For 10 crystals of space group P1, the following table gives the effective hole mass and lattice parameter b. These values come from calculations with HSE06, carried out in the unnamed code. The mean atomic mass given in the table is not a result of the calculations but follows directly from the chemical formula.

```
crystal        mean atomic mass (u)  hole mass (mₑ)  b (Å)
Zn2HgTe3                      119.0             0.3   7.69
Zn2HgSe3                       94.7             0.5   7.21
In4Cu4TeSe3S4                  75.4             0.3   7.04
Zn2HgS3                        71.3             0.6   6.88
ZnCu2GeTe2Se2                  84.8             0.2   5.85
ZnCu2GeTeSe3                   78.7             0.3   5.76
TiGe3N4O2                      35.4             3.3   5.61
AlInCu2SeS3                    55.5             0.5   5.51
ScAlCu2SeS3                    46.8             1.4   5.49
AlGaCu2SeS3                    49.9             0.5   5.43
```

The table suggests that the mean atomic mass runs against the effective hole mass, so that a larger effective hole mass generally goes along with a lower mean atomic mass. Zn2HgSe3 and In4Cu4TeSe3S4 run against this tendency. Zn2HgSe3 has the larger effective hole mass (0.5 mₑ against 0.3 mₑ), while its mean atomic mass of 94.7 u is higher than the 75.4 u of In4Cu4TeSe3S4. Grouping the table in two, the 7 crystals that contain selenium reach a mean effective hole mass of 0.5 mₑ, and the other crystals one of 1.4 mₑ.